# A table of band gaps for crystals of space group R3 that contain silicon

We calculated the band gaps of 13 crystals of space group R3 that contain silicon with RPBE, using GPAW, and list them in the table. The geometries were taken from an earlier relaxation with PBEsol, a method different from the one used here. The column with the mean atomic mass comes from the formula of each crystal, not from the calculations.

| crystal | mean atomic mass (u) | band gap (eV) |
|---|---|---|
| Mg2TiSiO6 | 22 | 3.6 |
| Ti3Si3N8 | 24 | 1.7 |
| MgZnSiGeO6 | 29 | 3.8 |
| Mg2SiSnO6 | 29 | 3.7 |
| Si3Ge3N8 | 30 | 3.2 |
| Zr3Si3N8 | 34 | 2.5 |
| ZnCdSiGeO6 | 37 | 2.2 |
| Cd2SiGeO6 | 42 | 2.2 |
| ZnCdSi2S6 | 43 | 1.6 |
| Co3NiSi4 | 43 | 0.0 |
| Hf3Si3N8 | 52 | 2.9 |
| Co3IrSi4 | 60 | 0.0 |
| Co3PtSi4 | 61 | 0.0 |

Going down the group in the series Ti3Si3N8 1.7 eV, Zr3Si3N8 2.5 eV, Hf3Si3N8 2.9 eV, the band gap increases steadily. On the whole, the mean atomic mass is lower where the band gap is larger, although the rule is not strict. Hf3Si3N8 and Ti3Si3N8 provide a counterexample. The band gap of Hf3Si3N8 is larger (2.9 eV against 1.7 eV), but the mean atomic mass of Hf3Si3N8 is higher (52 u against 24 u).